The electron affinity, surface energy and ionisation energy of films that contain antimony

For 8 films that contain antimony I calculated the electron affinity, surface energy and ionisation energy with PBEsol, using GPAW 26.7.0, and the following table sets out the results.

| crystal | crystal structure | film | electron affinity (eV) | surface energy (J/m²) | ionisation energy (eV) |
|---|---|---|---|---|---|
| AlGa4SbAs4(010) | Cm | 6.1 Å | 4.905 | 0.712 | 5.02 |
| CoSbS(001) | P2_13 | 5.8 Å | 4.442 | 0.955 | 4.49 |
| AlGa2Sb3(110) | C222_1 | 11.6 Å | 4.082 | 0.833 | 4.61 |
| AlGaSbP(11-20) | R3m | 8.2 Å | 4.063 | 0.641 | 4.94 |
| In3Sb2As(100) | I-4m2 | 4.5 Å | 3.954 | 0.403 | 4.82 |
| AlGaSbAs(11-20) | R3m | 4.2 Å | 3.752 | 0.535 | 5.21 |
| Mg4InSb(11-20) | R-3m | 4.8 Å | 3.352 | 0.577 | 3.69 |
| Ca2Sb(100) | I4/mmm | 4.7 Å | 2.393 | 0.558 | 2.79 |

As a rough rule, the higher the surface energy, the larger the electron affinity, with some exceptions. I would point to Mg4InSb(11-20) and In3Sb2As(100) as a case that goes against this. Although Mg4InSb(11-20) has the higher surface energy (0.577 J/m², compared with 0.403 J/m²), its electron affinity (3.352 eV) is smaller than that of In3Sb2As(100) (3.954 eV). At one end of the range in surface energy stands CoSbS(001) with 0.955 J/m², at the other In3Sb2As(100) with 0.403 J/m².